PBEsol calculations in Quantum ESPRESSO supplied the density of states near the Fermi level, Fermi velocity and mean nearest-neighbour distance of the 17 crystals with the rock-salt structure in the following table.

<table>
<tr><th>crystal</th><th>DOS within 0.2 eV of the Fermi level (states/eV per atom)</th><th>mean Fermi velocity (×10⁵ m/s)</th><th>mean nearest-neighbour distance (Å)</th></tr>
<tr><td>SiC</td><td>0.14</td><td>4.7</td><td>2.0176</td></tr>
<tr><td>LaSb</td><td>0.15</td><td>5.1</td><td>3.2252</td></tr>
<tr><td>PtH</td><td>0.26</td><td>7.4</td><td>2.0707</td></tr>
<tr><td>SnAs</td><td>0.31</td><td>15.2</td><td>2.8543</td></tr>
<tr><td>NiH</td><td>0.39</td><td>4.3</td><td>1.8344</td></tr>
<tr><td>TiN</td><td>0.40</td><td>7.4</td><td>2.1022</td></tr>
<tr><td>ZrAs</td><td>0.49</td><td>7.4</td><td>2.7032</td></tr>
<tr><td>CuS</td><td>0.50</td><td>7.9</td><td>2.4002</td></tr>
<tr><td>GaP</td><td>0.53</td><td>8.3</td><td>2.5424</td></tr>
<tr><td>YTe</td><td>0.54</td><td>8.3</td><td>3.0375</td></tr>
<tr><td>GaSb</td><td>0.56</td><td>11.8</td><td>2.8469</td></tr>
<tr><td>TiP</td><td>0.62</td><td>5.3</td><td>2.4646</td></tr>
<tr><td>NiSb</td><td>0.63</td><td>8.8</td><td>2.5931</td></tr>
<tr><td>TiAs</td><td>0.74</td><td>4.5</td><td>2.5629</td></tr>
<tr><td>VH</td><td>0.77</td><td>3.1</td><td>1.9498</td></tr>
<tr><td>VO</td><td>1.13</td><td>4.5</td><td>2.0637</td></tr>
<tr><td>LiO</td><td>1.23</td><td>2.5</td><td>2.0010</td></tr>
</table>

On the whole, the mean nearest-neighbour distance is larger where the Fermi velocity is higher. The tendency fails for GaP relative to LaSb: the Fermi velocity is higher for GaP (8.3 ×10⁵ m/s, as against 5.1 ×10⁵ m/s), whereas the mean nearest-neighbour distance is smaller (2.5424 Å, as against 3.2252 Å). Another exception is found for PtH and TiAs. The Fermi velocity of PtH (7.4 ×10⁵ m/s) is higher than that of TiAs (4.5 ×10⁵ m/s), whereas the mean nearest-neighbour distance of PtH, at 2.0707 Å, is smaller than the 2.5629 Å obtained for TiAs.